For 9 crystals that contain boron, density, maximum zone-centre phonon frequency without LO shift and minimum optical phonon frequency were calculated with PBE using CP2K 2026.2 and are tabulated below.

| crystal | density (g/cm³) | max. phonon at Γ, no LO shift (cm⁻¹) | min. optical phonon at Γ (cm⁻¹) |
|---|---|---|---|
| Sc3BBi (Pm-3m) | 5.725 | 486.72 | 106.6 |
| AlBSb2 (P-4m2) | 4.848 | 502.07 | 72.2 |
| AlBSbAs (R3m) | 4.578 | 585.93 | 79.8 |
| RuB2 (Pmmn) | 7.488 | 817.45 | 132.1 |
| AlBAsN (R3m) | 4.155 | 839.42 | 157.1 |
| AlB2PN2 (P3m1) | 3.115 | 960.84 | 205.2 |
| ScBN2 (R3m) | 3.437 | 974.41 | 139.1 |
| LaScB2O6 (R-3) | 4.129 | 1199.22 | 90.7 |
| SrB6 (Pm-3m) | 3.412 | 1200.91 | 157.6 |

- RuB2 has the highest density (7.488 g/cm³), AlB2PN2 the lowest density (3.115 g/cm³).
- On the whole, the maximum zone-centre phonon frequency without LO shift is lower where the density is higher.
- The trend does not hold for RuB2 and AlBSb2. RuB2 has the higher density, 7.488 g/cm³ against 4.848 g/cm³, but its maximum zone-centre phonon frequency without LO shift is higher, 817.45 cm⁻¹ against 502.07 cm⁻¹.
- For the 3 crystals that contain nitrogen, the density averages 3.569 g/cm³. The remaining crystals average 5.030 g/cm³.

Measured volumes are usually slightly smaller than those from PBE, so measured densities are slightly higher.